## Summary of minimum direct gap, ionisation energy and electron affinity for sheets that contain oxygen

For 10 sheets that contain oxygen we calculated the minimum direct gap, ionisation energy and electron affinity with r2SCAN+rVV10, running VASP 6.6.1, and the results are summarised below. Before the calculations, the structures were relaxed using r2SCAN+D3(BJ).

```
crystal           form  minimum direct gap (eV)  ionisation energy (eV)  electron affinity (eV)
SbPO4         2 layers                    4.787                     6.7                   2.093
LuBiS2O   single layer                    0.979                     4.9                   3.938
AlHO2         5 layers                    5.150                     5.9                   0.770
As2O3     single layer                    4.833                     6.3                   1.829
ZnCdH4O4      2 layers                    2.705                     4.3                   1.593
Bi2S2O    single layer                    1.143                     5.1                   3.969
SnO           3 layers                    2.154                     4.4                   3.844
Tl2O          2 layers                    1.119                     5.0                   3.857
CdMoTeO6      2 layers                    3.519                     8.3                   4.891
LaIO      single layer                    3.937                     6.9                   2.954
```

On the whole, the electron affinity is smaller where the minimum direct gap is larger. One exception is CdMoTeO6, whose minimum direct gap of 3.519 eV is larger than the 1.119 eV of Tl2O, whilst its electron affinity, 4.891 eV, is larger than 3.857 eV. A second case of this kind involves SbPO4 and ZnCdH4O4: with a minimum direct gap of 4.787 eV against 2.705 eV, SbPO4 has the larger minimum direct gap of the two, but an electron affinity of 2.093 eV, which is larger than the 1.593 eV found for ZnCdH4O4.